## Summary of bulk modulus, lattice parameter a, elastic constant C11 and Poisson's ratio for crystals of the CsCl type

Calculations with PET-MAD-S 1.6, carried out in UPET, provide the bulk modulus, lattice parameter a, elastic constant C11 and Poisson's ratio of the 7 crystals of the CsCl type listed below.

```
crystal  bulk modulus (GPa)   a (Å)  C11 (GPa)  Poisson's ratio
LiSc                   55.4  3.4878       74.1           0.3226
ZnAg                   89.0  3.1458       90.8           0.3943
LiLu                   51.2  3.5540       73.3           0.3130
LuHg                   76.0  3.6191       98.9           0.3238
MgAu                   76.1  3.2786       92.2           0.3306
LuAg                   75.5  3.5217      103.2           0.3217
HfRu                  152.1  3.2389      322.3           0.2622
```

As a rule, though not without exceptions, the crystals with the larger lattice parameter a are those with the lower bulk modulus. One exception is LuHg, compared with LiSc. Although the lattice parameter a of LuHg is larger (3.6191 Å against 3.4878 Å), its bulk modulus (76.0 GPa) is higher than that of LiSc (55.4 GPa).